Summary of estimated Vickers hardness and maximum zone-centre phonon frequency without LO shift for crystals that contain phosphorus

We calculated the estimated Vickers hardness and maximum zone-centre phonon frequency without LO shift of 15 crystals that contain phosphorus with GFN1-xTB, using tblite 0.8.0, and the results are given below.

| crystal | estimated Vickers hardness (GPa) | max. phonon at Γ, no LO shift (cm⁻¹) |
|---|---|---|
| B5As2P3 (C2) | 20.00 | 755 |
| In7AsP6 (Cm) | 3.48 | 345 |
| Al4Ga2As5P (Cm) | 4.64 | 399 |
| Al6P5N (C222) | 5.49 | 425 |
| Al8As5P3 (Amm2) | 4.81 | 411 |
| GaAlP2 (R3m) | 5.76 | 371 |
| AlInP2 (P3m1) | 4.37 | 372 |
| Al4SbP3 (P-43m) | 4.70 | 384 |
| Al6SbAsP4 (C222) | 4.51 | 406 |
| Al3Ga3AsP5 (P1) | 5.40 | 394 |
| Ga6SbAs2P3 (P3m1) | 4.37 | 341 |
| AlIn4P5 (I-4m2) | 4.01 | 366 |
| AlGa3InP5 (R3m) | 5.42 | 396 |
| Al4As3P (I-42m) | 4.64 | 396 |
| InP (zinc blende) | 3.92 | 333 |

At the top of the range in maximum zone-centre phonon frequency without LO shift stood B5As2P3 with 755 cm⁻¹, and at the bottom InP with 333 cm⁻¹. As a tendency, crystals with a higher estimated Vickers hardness also showed a higher maximum zone-centre phonon frequency without LO shift. One exception was GaAlP2: its estimated Vickers hardness was higher than that of Al6SbAsP4 (5.76 GPa against 4.51 GPa), yet its maximum zone-centre phonon frequency without LO shift was lower (371 cm⁻¹ against 406 cm⁻¹). These calculations did not show whether all of these crystals can be made, and some exist only on paper.